This table collects calculated band gap and formation energy for 10 crystals of 5 elements. The method throughout is PBEsol, and the program is Quantum ESPRESSO. The mean atomic mass needs no calculation of this kind, since it is fixed by the formula of each crystal.

| crystal | structure | band gap (eV) | mean atomic mass (u) | formation energy (eV/atom) |
|---|---|---|---|---|
| Cu2SiGeAs2S2 | R3m | 0.00 | 55.2 | -0.25 |
| Sc2TaVAl2As2 | Pm | 0.00 | 65.7 | -0.45 |
| Sr3Al6InCd2Sb3 | P31m | 0.00 | 75.3 | -0.16 |
| CdSnPbTe2Se | Cm | 0.00 | 128.7 | -0.34 |
| Sr3Ca3ZnAu2Hg | Amm2 | 0.00 | 104.3 | -0.48 |
| YSc3AlInN6 | Cm | 0.82 | 37.5 | -1.47 |
| Y3AgTeSeS3 | P-6 | 1.59 | 75.3 | -1.16 |
| SrLi2TaNbO7 | P4/mmm | 1.60 | 40.6 | -2.82 |
| La2YScBe4O10 | P1 | 4.25 | 33.8 | -3.16 |
| BaSrIClF2 | Pm | 4.28 | 70.9 | -3.14 |

The band gap and the formation energy tend to run in opposite directions here. Where the band gap is larger, the formation energy is mostly lower. Compare Y3AgTeSeS3 with YSc3AlInN6: the band gap of Y3AgTeSeS3 is larger (1.59 eV against 0.82 eV), while its formation energy is higher (-1.16 eV/atom against -1.47 eV/atom). This runs against the tendency.

Whether all of these crystals can be prepared is not something these calculations can answer. Some are known only from calculations.